Crystals of space group R-3m compared by bulk modulus, elastic constant C13 and elastic constant C44

The table lists the bulk modulus, elastic constant C13 and elastic constant C44 of 10 crystals of space group R-3m, all calculated with SevenNet-0 in SevenNet.

```
crystal     bulk modulus (GPa)  C13 (GPa)  C44 (GPa)
Mg2Al3GaO8               175.1       96.0      69.73
Al2Fe5                   140.9       91.7      49.33
TaCo2Ni                  247.7      196.4      48.24
FePd                     109.0       69.2      45.69
BaCaF4                    61.8       45.4      33.02
Zn2SeS                    82.4       53.1      26.49
KBiO2                     57.2       31.7      24.00
Cd2SeS                    65.9       48.5      21.85
Ba2Pt3O8                  92.5       71.0      14.85
CsMgBr3                   16.1        8.4       5.55
```

As the elastic constant C44 goes up, the bulk modulus mostly goes up with it. BaCaF4 breaks this: its elastic constant C44 is higher than that of Ba2Pt3O8, 33.02 GPa against 14.85 GPa, yet its bulk modulus is lower, 61.8 GPa against 92.5 GPa. The elastic constant C44 spans from CsMgBr3, at 5.55 GPa, to Mg2Al3GaO8, at 69.73 GPa.